### Worked example: gap between filled and empty levels and maximum atomic spin moment of point defects in crystals that contain silicon

The table holds calculated gap between filled and empty levels and maximum atomic spin moment for 13 point defects in crystals that contain silicon. The method was PBEsol, and the program was VASP 6.6.1.

```
crystal    crystal structure                                      defect  gap between filled and empty levels (eV)  max. spin moment of an atom (μB)
SiGeO4                C222_1                Si vacancy, cell of 23 atoms                                      1.23                              0.81
BeSiN2                 I-42d            N interstitial, cell of 33 atoms                                      0.86                              0.46
Si3GeO8                  P-4                   N-doped, cell of 24 atoms                                      0.75                              0.54
Y2Si2O7                 C2/m                  Sb-doped, cell of 33 atoms                                      0.56                              0.21
In2SiGeO7                 Cm                  Al-doped, cell of 44 atoms                                      0.30                              0.33
HfSi5N8                  I-4            N interstitial, cell of 29 atoms                                      0.17                              0.25
ZrHfSi2O8              I-4m2                   B-doped, cell of 36 atoms                                      0.16                              0.17
HfSi2SnO8              I-4m2                   B-doped, cell of 36 atoms                                      0.13                              0.18
Si7Ge                  P-43m           Si interstitial, cell of 33 atoms                                      0.00                              0.00
SiGeN2O                 P2_1                                       25% B                                      0.00                              0.22
KAlSiO4                 P6_3                  In-doped, cell of 42 atoms                                      0.00                              0.12
Si2GeN4                   Cc  Si vacancy (site 1 of 2), cell of 27 atoms                                      0.00                              0.46
SiGeSnN4          I2_12_12_1                  Al-doped, cell of 28 atoms                                      0.00                              0.07
```

Crystals with a larger maximum atomic spin moment mostly have a larger gap between filled and empty levels as well. The trend fails for the Si vacancy in Si2GeN4 and Sb-doped Y2Si2O7. Their maximum atomic spin moment values are 0.46 μB and 0.21 μB. Their gap between filled and empty levels values are 0.00 eV and 0.56 eV. The gap between filled and empty levels of the Si vacancy in Si2GeN4 is smaller, although its maximum atomic spin moment is larger. The tendency fails for SiGeN2O with 25% B and B-doped ZrHfSi2O8 too. For SiGeN2O with 25% B, the maximum atomic spin moment is 0.22 μB. For B-doped ZrHfSi2O8, it is 0.17 μB. So SiGeN2O with 25% B has the larger maximum atomic spin moment. But the gap between filled and empty levels of SiGeN2O with 25% B is 0.00 eV, and that of B-doped ZrHfSi2O8 is 0.16 eV. The gap between filled and empty levels of SiGeN2O with 25% B is therefore smaller.